This section reports the elastic constant C12, transverse speed of sound, Young's modulus and longitudinal speed of sound of 12 crystals that contain carbon. The values were computed at the r2SCAN level using VASP.

| crystal | structure | C12 (GPa) | transverse speed of sound (km/s) | Young's modulus (GPa) | longitudinal speed of sound (km/s) |
|---|---|---|---|---|---|
| Ge7C | P-43m | 54.42 | 3.299 | 144.59 | 5.5 |
| Hf3AlC2 | P6_3/mmc | 81.98 | 3.517 | 314.23 | 5.7 |
| Ga4SeC2S | I-4 | 72.11 | 3.593 | 168.01 | 6.2 |
| HfCrC2 | P4/mmm | 130.12 | 3.516 | 304.83 | 6.3 |
| NbWC2 | P4/mmm | 297.28 | 4.163 | 502.16 | 7.3 |
| InSiCN | P3m1 | 94.86 | 4.347 | 262.73 | 7.5 |
| TaMo3C4 | Pm-3m | 177.25 | 4.255 | 468.45 | 7.6 |
| GeC | P3m1 | 88.72 | 5.240 | 377.33 | 8.3 |
| Zr3VC4 | Pm-3m | 113.97 | 5.244 | 421.72 | 8.6 |
| Si2SnC3 | P6_3mc | 96.61 | 5.474 | 343.51 | 8.9 |
| MoC | WC type | 220.53 | 5.407 | 614.81 | 9.0 |
| ZrV3C4 | Pm-3m | 133.84 | 5.686 | 474.75 | 9.4 |

A higher longitudinal speed of sound usually goes together with a higher transverse speed of sound in this table. The tendency does not hold for HfCrC2 and Hf3AlC2. Of the two, HfCrC2 has the higher longitudinal speed of sound, at 6.3 km/s compared with 5.7 km/s. Its transverse speed of sound, however, is lower: 3.516 km/s compared with 3.517 km/s. The longitudinal speed of sound ranges from 5.5 km/s for Ge7C to 9.4 km/s for ZrV3C4.